Maximum zone-centre phonon frequency without LO shift, elastic constant C13, elastic constant C33 and shear modulus for a set of crystals of space group I-4m2

Below are calculated maximum zone-centre phonon frequency without LO shift, elastic constant C13, elastic constant C33 and shear modulus for 12 crystals of space group I-4m2. The calculations used PET-MAD-S 1.6 and ran in UPET.

| crystal | max. phonon at Γ, no LO shift (cm⁻¹) | C13 (GPa) | C33 (GPa) | shear modulus (GPa) |
|---|---|---|---|---|
| TiMoC | 731 | 102.0 | 266.84 | 104 |
| LiTa2InN4 | 638 | 104.0 | 387.08 | 132 |
| Mg3Be2Se4S | 528 | 44.3 | 95.95 | 27 |
| Si9Sn | 498 | 56.2 | 130.67 | 49 |
| MgScS2I | 360 | 44.9 | 96.44 | 17 |
| Al2InSb2As | 337 | 40.0 | 76.67 | 27 |
| Mg5TeSe4 | 326 | 38.6 | 56.11 | 17 |
| MgZn4Te3Se2 | 311 | 39.8 | 68.47 | 24 |
| MgCd4Te3Se2 | 276 | 36.2 | 49.79 | 14 |
| MgHg4Te3Se2 | 268 | 36.8 | 49.82 | 13 |
| ZnHg4Se5 | 197 | 43.5 | 65.14 | 16 |
| Cd4HgSe5 | 191 | 42.2 | 58.18 | 15 |

At the top for elastic constant C13 stands LiTa2InN4, with 104.0 GPa. At the bottom stands MgCd4Te3Se2, with 36.2 GPa. The elastic constant C33 and the elastic constant C13 tend to rise together. Where the elastic constant C33 is higher, the elastic constant C13 is usually higher too.

Al2InSb2As and ZnHg4Se5 go against the trend. The elastic constant C33 is 76.67 GPa for Al2InSb2As and 65.14 GPa for ZnHg4Se5. But the elastic constant C13 is 40.0 GPa for Al2InSb2As and 43.5 GPa for ZnHg4Se5, so it is lower for Al2InSb2As. The same happens with MgZn4Te3Se2 and Cd4HgSe5. Of the two, MgZn4Te3Se2 has the higher elastic constant C33 (68.47 GPa against 58.18 GPa). Its elastic constant C13, though, is lower: 39.8 GPa against 42.2 GPa. Going down a group gives no clear trend in the elastic constant C13 here: MgZn4Te3Se2 39.8 GPa, MgCd4Te3Se2 36.2 GPa, MgHg4Te3Se2 36.8 GPa.